**Calculated values of maximum shift of a host atom and outward shift of the neighbours for titanium vacancies**

For 17 titanium vacancies, the table gives the maximum shift of a host atom and outward shift of the neighbours as we calculate them with PBEsol, using the unnamed code.

```
crystal   crystal structure                                                               defect  max. shift of a host atom (Å)  mean outward shift of neighbours (Å)
Ti3SeS5                   –                    Ti vacancy (next to 6 S), sheet, cell of 26 atoms                            1.4                                  0.28
Sc3TiN4               Pm-3m                                         Ti vacancy, cell of 31 atoms                            0.2                                  0.21
HfTiN2                   C2                           Ti vacancy (site 1 of 3), cell of 35 atoms                            0.1                                  0.08
TiSi3O8                P2/m                                         Ti vacancy, cell of 47 atoms                            0.3                                  0.07
HfTi5N6                C2/m                           Ti vacancy (site 2 of 3), cell of 23 atoms                            0.1                                  0.07
Ti8C5                  R-3m                           Ti vacancy (3-fold site), cell of 25 atoms                            0.1                                  0.07
HfTi4N4                I4/m                                         Ti vacancy, cell of 35 atoms                            0.1                                  0.05
TiNb2Mo4               Fmm2                                         Ti vacancy, cell of 27 atoms                            0.1                                 -0.01
Ti                      hcp                                         Ti vacancy, cell of 35 atoms                            0.0                                 -0.02
TiAl5Co              P4/mmm                                         Ti vacancy, cell of 27 atoms                            0.0                                 -0.02
Ti2ZnSn                Pmmm                                         Ti vacancy, cell of 31 atoms                            0.1                                 -0.03
TiAlPt2              P4/mmm  Ti vacancy, −1% biaxial strain in the (001) plane, cell of 47 atoms                            0.2                                 -0.03
TiGe2                  Fddd                                         Ti vacancy, cell of 35 atoms                            0.1                                 -0.04
TiP               rock salt                                         Ti vacancy, cell of 31 atoms                            0.1                                 -0.09
TiSi2                  Cmcm                                         Ti vacancy, cell of 29 atoms                            0.2                                 -0.09
ZrTi3Si8               Amm2                           Ti vacancy (site 2 of 2), cell of 35 atoms                            0.2                                 -0.10
Ti3NiSi4                 Pm                           Ti vacancy (8-fold site), cell of 31 atoms                            0.8                                 -0.19
```

We find no clear link between maximum shift of a host atom and outward shift of the neighbours here.